Calculations with PBE in CP2K yield the density, band gap and mean nearest-neighbour distance of 14 crystals of space group P-1, which the table collects. Measured band gaps usually exceed those calculated with PBE.

| crystal | density (g/cm³) | band gap (eV) | mean nearest-neighbour distance (Å) |
|---|---|---|---|
| TaNbMo2As4 | 9.18 | 0.000 | 2.559 |
| Ta2NbWSe8 | 8.00 | 0.000 | 2.555 |
| LuGaAg2O4 | 7.59 | 1.035 | 2.086 |
| Pb5TeS4 | 7.39 | 0.484 | 3.005 |
| ZrHfTi2O8 | 5.82 | 2.075 | 1.987 |
| Zr7As4O8 | 5.50 | 0.193 | 2.224 |
| AlCu | 5.30 | 0.000 | 2.475 |
| LaYH2O4 | 4.89 | 4.006 | 1.638 |
| Al3In2 | 4.79 | 0.000 | 2.861 |
| ZrTi2SiO8 | 4.48 | 1.438 | 1.881 |
| Zn2Al3 | 4.34 | 0.000 | 2.773 |
| Ba3Ge2B6O16 | 4.31 | 4.037 | 1.618 |
| CaZrC4 | 3.74 | 0.000 | 1.667 |
| Si4GeC | 3.19 | 0.522 | 2.009 |

On the whole, a larger band gap goes with a smaller mean nearest-neighbour distance. The tendency does not hold for Pb5TeS4 and AlCu. Although Pb5TeS4 has a larger band gap (0.484 eV, compared with 0.000 eV), its mean nearest-neighbour distance is larger: 3.005 Å against 2.475 Å. Averaged over the 6 crystals that contain oxygen, the band gap is 2.131 eV. Over the remaining crystals it is 0.126 eV.